### Computed electron affinity, minimum direct gap and ionisation energy for films that contain tellurium

For this table we took 11 films that contain tellurium and ran RPBE calculations in GPAW 26.7.0 to get their electron affinity, minimum direct gap and ionisation energy. The structures we used had already been relaxed with PBEsol, a different method from the one used here.

| crystal | crystal structure | film | electron affinity (eV) | minimum direct gap (eV) | ionisation energy (eV) |
|---|---|---|---|---|---|
| Sn2PbTe2Se(11-20) | P3m1 | 6.6 Å | 3.9 | 0.577 | 4.3 |
| MgTe3(100) | P-42_1m | 3.9 Å | 3.7 | 1.039 | 4.7 |
| GaInTe5(100) | I-4 | 15.9 Å | 4.3 | 1.042 | 5.3 |
| Ga2Te3(11-20) | R-3m | 4.1 Å | 3.8 | 1.216 | 5.0 |
| Zn6TeSe3S2(100) | C2 | 6.0 Å | 3.5 | 1.846 | 5.3 |
| ZnCd2Te3(110) | Cmc2_1 | 8.8 Å | 3.4 | 1.922 | 5.3 |
| Cd4HgTe5(100) | I-4 | 5.1 Å | 3.2 | 1.934 | 5.1 |
| Zn3Te2Se(11-20) | P3m1 | 6.3 Å | 3.4 | 2.011 | 5.2 |
| ZnTe(110) | zinc blende | 8.6 Å | 3.0 | 2.070 | 5.1 |
| ZnCdTe2(11-20) | R3m | 4.4 Å | 2.7 | 2.483 | 5.2 |
| Zn4TeS3(11-20) | P3m1 | 3.9 Å | 2.5 | 3.302 | 5.8 |

Looking down the minimum direct gap column, Zn4TeS3(11-20) came out on top with 3.302 eV, while Sn2PbTe2Se(11-20) was at the other end with 0.577 eV. When we lined up minimum direct gap against electron affinity, the crystals with a larger minimum direct gap mostly had a smaller electron affinity, though not in every case. One exception was GaInTe5(100) against Sn2PbTe2Se(11-20). GaInTe5(100) had the larger minimum direct gap (1.042 eV against 0.577 eV), yet its electron affinity was larger, 4.3 eV against 3.9 eV.